Lattice parameter c, density and minimum direct gap across crystals of space group R3c

This table covers 9 crystals of space group R3c. Its columns give the lattice parameter c, density and minimum direct gap, computed with LDA using Quantum ESPRESSO 7.5. The mean atomic mass is not a calculated result. It follows directly from the formula.

| crystal | c (Å) | density (g/cm³) | minimum direct gap (eV) | mean atomic mass (u) |
|---|---|---|---|---|
| GaBiO3 | 13.4562 | 9.4 | 3.237 | 65.3 |
| LiTaO3 | 13.6628 | 7.7 | 3.810 | 47.2 |
| MgHfO3 | 14.0236 | 7.6 | 5.349 | 50.2 |
| GaInO3 | 13.6302 | 7.2 | 2.075 | 46.5 |
| AlGaO3 | 13.0872 | 5.4 | 4.270 | 28.9 |
| LiNbO3 | 13.6932 | 4.8 | 3.509 | 29.6 |
| NaNbO3 | 13.5804 | 4.7 | 2.710 | 32.8 |
| ScAlO3 | 13.0154 | 4.2 | 4.878 | 24.0 |
| MgSiO3 | 12.3249 | 4.1 | 5.962 | 20.1 |

Put the lattice parameter c next to the mean atomic mass. Where the lattice parameter c is larger, the mean atomic mass is mostly higher as well. LiNbO3 and GaBiO3 break the pattern. The lattice parameter c of LiNbO3 is larger: 13.6932 Å against 13.4562 Å. But its mean atomic mass is lower: 29.6 u against 65.3 u. In the table, MgHfO3 has the largest lattice parameter c. That value is 14.0236 Å. At the other end sits MgSiO3, with 12.3249 Å.